**Results for crystals of space group Fm-3m that contain oxygen: band gap and effective hole mass**

This table contains calculated values of band gap and effective hole mass for 9 crystals of space group Fm-3m that contain oxygen. The calculations used r2SCAN and were carried out in VASP. Structures used in these calculations had been relaxed with PBEsol.

| crystal | band gap (eV) | hole mass (mₑ) |
|---|---|---|
| Ti2SnPbO6 | 1.51 | 0.414 |
| TiSiPb2O6 | 1.99 | 0.459 |
| Sr2HfPbO6 | 3.25 | 1.259 |
| Ti2GeSnO6 | 1.53 | 0.414 |
| ZrSn2PbO6 | 2.16 | 0.501 |
| Ca2TiMnO6 | 1.68 | 1.109 |
| Ba2ZrHfO6 | 3.90 | 1.201 |
| Ba2ScTaO6 | 3.62 | 1.299 |
| ZrTiPb2O6 | 2.77 | 0.470 |

Crystals with a larger band gap mostly have a larger effective hole mass as well. The tendency does not hold for ZrTiPb2O6 compared with Ca2TiMnO6. Although the band gap of ZrTiPb2O6 is larger (2.77 eV against 1.68 eV), its effective hole mass, 0.470 mₑ, is smaller than the 1.109 mₑ of Ca2TiMnO6. Averaged over the 3 crystals that contain tin, the effective hole mass is 0.443 mₑ. Averaged over the rest, it is 0.966 mₑ.

It cannot be concluded from these calculations that all of these crystals can be made. Some exist only on paper.